The table lists the change in volume per atom, maximum gap near the Fermi level and maximum atomic spin moment of 7 point defects in crystals that contain gallium, which I calculated with PBEsol in VASP 6.6.1.

| crystal | crystal structure | defect | change in volume (%) | max. gap near the Fermi level (eV) | max. spin moment of an atom (μB) |
|---|---|---|---|---|---|
| GaAl3N4 | Pm-3m | Ti-doped, cell of 32 atoms | 0.6 | 2.642 | 0.759 |
| Al2Ga4As5P | P3m1 | Ti-doped, cell of 36 atoms | 0.6 | 0.455 | 0.706 |
| Ga2InAs3 | I-4m2 | Ti-doped, cell of 30 atoms | -1.1 | 0.567 | 0.691 |
| AlGaO3 | Cm | 5.56% N | 0.8 | 2.113 | 0.548 |
| Al3GaO6 | R3 | N-doped, cell of 40 atoms | 0.6 | 3.316 | 0.500 |
| ScAlGa2N4 | P-42m | 12.5% C | 1.5 | 1.456 | 0.346 |
| GaBN2 | P3m1 | Pb-doped, cell of 48 atoms | 2.6 | 0.895 | 0.268 |

The change in volume per atom ranges from -1.1 % for Ti-doped Ga2InAs3 to 2.6 % for Pb-doped GaBN2. As a tendency, the crystals whose maximum atomic spin moment is larger have a smaller change in volume per atom. Ti-doped GaAl3N4 and Ti-doped Ga2InAs3 go against this. Ti-doped GaAl3N4 has the larger maximum atomic spin moment of the two (0.759 μB against 0.691 μB), but its change in volume per atom of 0.6 % is larger than the -1.1 % of Ti-doped Ga2InAs3. Taking the 3 crystals that contain nitrogen separately, I get a mean change in volume per atom of 1.6 %. The other crystals average 0.2 %.